### Calculated substitution energy, change in volume per atom and distance to the site's neighbours for selenium-doped crystals

For 15 selenium-doped crystals, the substitution energy, change in volume per atom and distance to the site's neighbours were calculated with PET-MAD-S 1.6 in UPET 0.3.1. The results are listed in the table below.

| crystal | crystal structure | defect | substitution energy (eV) | change in volume (%) | mean distance to neighbours (Å) |
|---|---|---|---|---|---|
| ZrTe | WC type | Se-doped, cell of 36 atoms | -0.756 | -0.92 | 2.84 |
| MgCuAs | P4/nmm | Se-doped, cell of 24 atoms | -0.272 | 1.14 | 2.81 |
| In4SbAs2P | P3m1 | Se-doped, cell of 32 atoms | -0.455 | 1.51 | 2.79 |
| HgTe | zinc blende | Se-doped, cell of 32 atoms | -0.038 | -1.11 | 2.72 |
| In3AsPN | P3m1 | Se-doped, cell of 24 atoms | -0.533 | 1.27 | 2.67 |
| Al2GaSb3 | Imm2 | Se-doped, cell of 30 atoms | -0.500 | -1.03 | 2.63 |
| AlGaSbAs | R3m | Se-doped, cell of 28 atoms | -0.666 | -1.04 | 2.58 |
| Al2Ga3As5 | R3m | Se-doped, cell of 40 atoms | -0.237 | 0.54 | 2.57 |
| Al2Ga3As2P3 | Cm | Se-doped, cell of 30 atoms | -0.367 | 0.24 | 2.53 |
| AlP | zinc blende | Se-doped, cell of 54 atoms | -0.378 | 0.39 | 2.51 |
| SrCu4As2 | R-3m | Se-doped, cell of 28 atoms | -0.241 | 0.54 | 2.51 |
| NiS | NiAs type | Se-doped, cell of 36 atoms | 0.324 | 0.86 | 2.46 |
| Ir2P | antifluorite | Se-doped, cell of 24 atoms | 3.165 | 1.55 | 2.46 |
| HfTaN2 | P-6m2 | Se-doped, cell of 36 atoms | 5.421 | 4.36 | 2.45 |
| ZnCd2Hg3Te3S3 | Cm | Se-doped, cell of 36 atoms | -0.102 | 0.69 | 2.44 |

With some exceptions, the crystals with larger distances to the site's neighbours are those with lower substitution energies. Se-doped HgTe and Se-doped AlP run against this tendency. Although the distance to the site's neighbours of Se-doped HgTe is larger, 2.72 Å as against 2.51 Å, its substitution energy (-0.038 eV) is higher than that of Se-doped AlP (-0.378 eV). Defect energies are for neutral defects, with atoms exchanged with the pure elements.